Minimum direct gaps for a set of crystals that contain germanium

Listed are 10 crystals that contain germanium together with their minimum direct gaps. The values were calculated in VASP with HSEsol. The calculations start from structures that had already been relaxed at the LDA level. While the other quantities are calculated, the mean atomic mass is fixed by the chemical formula.

\begin{tabular}{lrr}
\hline
crystal & minimum direct gap (eV) & mean atomic mass (u) \\
\hline
GeTe (R3m) & 0.65 & 100 \\
SiGe9 (R3m) & 1.00 & 68 \\
Si3Ge3Sn2 (P3m1) & 0.16 & 67 \\
SiGe4 (C2/m) & 1.45 & 64 \\
Si4Ge3Sn (Pmm2) & 0.57 & 56 \\
Hf2SiGeO8 (I-4) & 6.56 & 49 \\
GeO2 (P3\_121) & 5.46 & 35 \\
TiGeO4 (P2\_1) & 6.09 & 31 \\
Sc2TiGeO6 (R3) & 2.74 & 31 \\
SiGeO4 (P2\_1) & 6.01 & 27 \\
\hline
\end{tabular}

In general, a higher mean atomic mass goes together with a smaller minimum direct gap in this set, although the relation is not strict. Hf2SiGeO8 and Sc2TiGeO6 illustrate that the relation is not strict: Hf2SiGeO8 has the higher mean atomic mass of the two (49 u against 31 u), yet the larger minimum direct gap (6.56 eV against 2.74 eV). Another case of this kind concerns GeTe and Si3Ge3Sn2. The mean atomic mass of GeTe is higher, at 100 u as opposed to 67 u, while its minimum direct gap is larger, with 0.65 eV for GeTe and 0.16 eV for Si3Ge3Sn2. Averaged over the 5 crystals that contain oxygen, the minimum direct gap is 5.37 eV. For the others it is 0.77 eV. The minimum direct gap ranges from 0.16 eV for Si3Ge3Sn2 to 6.56 eV for Hf2SiGeO8.